### Computed density of states near the Fermi level and work function for films that contain gallium

The table lists the density of states near the Fermi level and work function of 19 films that contain gallium, calculated with PBEsol in VASP 6.6.1.

```
crystal,crystal structure,film,DOS within 0.2 eV of the Fermi level (states/eV per atom),work function (eV)
Ga3Pt2(0001),–,"10 Å, Ga at the surface",0.2,4.302
ZnAlGa2Cu2(110),–,"8 Å, Zn at the surface",0.3,4.370
Al3Ga5In2Au5(110),–,"11 Å, In at the surface",0.3,4.363
GaB2P3(10-10),–,"8 Å, Ga at the surface",0.3,4.462
GaAu(001),–,"13 Å, Ga at the surface",0.3,4.370
Ga4In(100),P4/nbm,8.6 Å,0.4,4.080
ZnGaCuIr(100),–,"10 Å, Cu at the surface",0.4,4.576
Li2Ga(010),Cmcm,14.0 Å,0.4,3.662
GaIn2(001),I4/mmm,18.9 Å,0.4,4.050
Al16Ga2In3(100),–,"14 Å, Ga at the surface",0.4,4.148
Al5Ga(100),C2/m,18.1 Å,0.4,4.275
Ga5Bi2Sb3(100),–,"14 Å, Bi at the surface",0.4,4.195
ZrGa3(100),–,"10 Å, Ga at the surface",0.6,4.257
La2MnAl3Ga3(111),–,"10 Å, Al at the surface",0.6,3.968
GaCu2Bi(11-20),P-6m2,6.1 Å,0.6,4.502
Ta10Ga2B3P5(11-20),–,"8 Å, Ga at the surface",0.6,4.818
MnGa(110),P4/mmm,5.7 Å,0.9,4.600
AlGaIrRu(110),P4mm,4.2 Å,1.1,4.806
Ti2Ga(10-10),–,"8 Å, Ga at the surface",1.6,3.929
```

The largest work function in the table belongs to Ta10Ga2B3P5(11-20) (4.818 eV), the smallest work function to Li2Ga(010) (3.662 eV). Within these crystals, the density of states near the Fermi level gives little guide to the work function.